Below are the surface energy and band gap of 13 films that contain lead. All values were calculated at the PBEsol level with FLEUR.

| crystal | crystal structure | film | surface energy (J/m²) | band gap (eV) |
|---|---|---|---|---|
| Pb2SeS(110) | P4/mmm | 6.0 Å | 0.2 | 1.36 |
| Pb2TeS(11-20) | R-3m | 4.4 Å | 0.3 | 1.49 |
| PbS(001) | rock salt | 14.7 Å | 0.3 | 0.68 |
| PbTe(001) | rock salt | 9.7 Å | 0.3 | 0.78 |
| Sn2PbS3(11-20) | P-3m1 | 8.2 Å | 0.3 | 0.87 |
| PbSe(001) | rock salt | 9.2 Å | 0.3 | 0.68 |
| SnPbTeSe(11-20) | R3m | 8.7 Å | 0.3 | 0.73 |
| Pb2TeSe(11-20) | R-3m | 8.9 Å | 0.3 | 0.91 |
| NaPb3(111) | Cu3Au type | 16.8 Å | 0.4 | 0.00 |
| PbBi(110) | P4/mmm | 12.2 Å | 0.4 | 0.00 |
| Pb5TeSe4(100) | C2/m | 12.6 Å | 0.4 | 0.65 |
| AgSnPb(110) | Fmmm | 9.9 Å | 0.6 | 0.00 |
| Sc2ZnPb(110) | P4/mmm | 7.4 Å | 1.0 | 0.00 |

Of the crystals listed, 4 contain sulfur. Their mean band gap is 1.10 eV, while the others have a mean of 0.42 eV. The surface energy and the band gap broadly move in opposite directions. Crystals with a higher surface energy mostly have a smaller band gap. Compare Pb2TeS(11-20) with Pb2SeS(110). The surface energy is 0.3 J/m² for Pb2TeS(11-20) and 0.2 J/m² for Pb2SeS(110), so it is higher for Pb2TeS(11-20), yet the band gap of Pb2TeS(11-20), 1.49 eV, is larger than the 1.36 eV of Pb2SeS(110).